The table below collects the calculated minimum direct gaps of 11 crystals that contain oxygen, obtained with PBE+U in Quantum ESPRESSO 7.5. The crystal structures had been relaxed with PBEsol before these calculations. Mean atomic masses are taken from the formula rather than from the calculations.

| crystal | structure | mean atomic mass (u) | minimum direct gap (eV) |
|---|---|---|---|
| MgZnAl4O8 | F-43m | 23.26 | 4.701 |
| TiSiO4 | I-4 | 23.32 | 4.523 |
| TiO2 | I4_1/amd | 26.62 | 2.990 |
| Ca3TiO5 | I4/mcm | 27.57 | 3.087 |
| TiSi2SnO8 | Immm | 29.23 | 2.496 |
| Si2GeSnO8 | Pmmm | 31.29 | 2.189 |
| Cd2SeSO8 | Amm2 | 38.65 | 2.577 |
| NaTi2BiO6 | P4/mmm | 42.37 | 2.624 |
| SnO2 | I4_1/amd | 50.24 | 1.957 |
| Sr2TiPbO6 | P4/mmm | 52.63 | 1.138 |
| ZrHf2GeO8 | Pmm2 | 54.07 | 1.204 |

A higher mean atomic mass is, for the most part, accompanied by a smaller minimum direct gap. For NaTi2BiO6, the mean atomic mass of 42.37 u exceeds the 29.23 u of TiSi2SnO8, yet its minimum direct gap is larger, 2.624 eV against 2.496 eV, contrary to the trend. The minimum direct gap ranges from 1.138 eV for Sr2TiPbO6 to 4.701 eV for MgZnAl4O8.